Consider the 14 crystals that contain cobalt in the table below, whose degree of spin polarisation near the Fermi level and mean nearest-neighbour distance have been obtained from r2SCAN calculations run in VASP 6.6.1.

\begin{tabular}{lrr}
\hline
crystal & degree of spin polarisation (\%) & mean nearest-neighbour distance (Å) \\
\hline
KCoF3 (cubic perovskite) & 100.0 & 2.1843 \\
Al2FeCo4W (R-3m) & 98.5 & 2.4677 \\
ZrGaCo2 (Heusler) & 78.0 & 2.6094 \\
In2CoAu4Sn (Pmm2) & 64.6 & 2.7405 \\
CoPd3 (C2/c) & 60.4 & 2.6644 \\
Co3Pd2Pt2 (I4/mmm) & 59.8 & 2.5667 \\
MnFe4Co3 (Cmmm) & 34.3 & 2.4558 \\
MnAlCo2 (Heusler) & 30.8 & 2.4515 \\
Fe2CoNi3Pt2 (Pmmm) & 28.5 & 2.5751 \\
CoNiRu (C2/m) & 26.5 & 2.4717 \\
AlCo2Ru (Heusler) & 23.2 & 2.5223 \\
CoSi (Pmmn) & 21.2 & 2.3316 \\
HfCoPtSi2 (Cmme) & 8.0 & 2.3884 \\
NbCoCu (Imma) & 0.0 & 2.5277 \\
\hline
\end{tabular}

No clear connection between the mean nearest-neighbour distance and the degree of spin polarisation near the Fermi level can be read from these values. Compare Al2FeCo4W and MnAlCo2. Their mean nearest-neighbour distance is almost equal (2.4677 Å and 2.4515 Å), while the degree of spin polarisation near the Fermi level is 98.5 % for the first and 30.8 % for the second. Of all the crystals in the table, KCoF3 has the highest degree of spin polarisation near the Fermi level, 100.0 %, and NbCoCu the lowest, 0.0 %.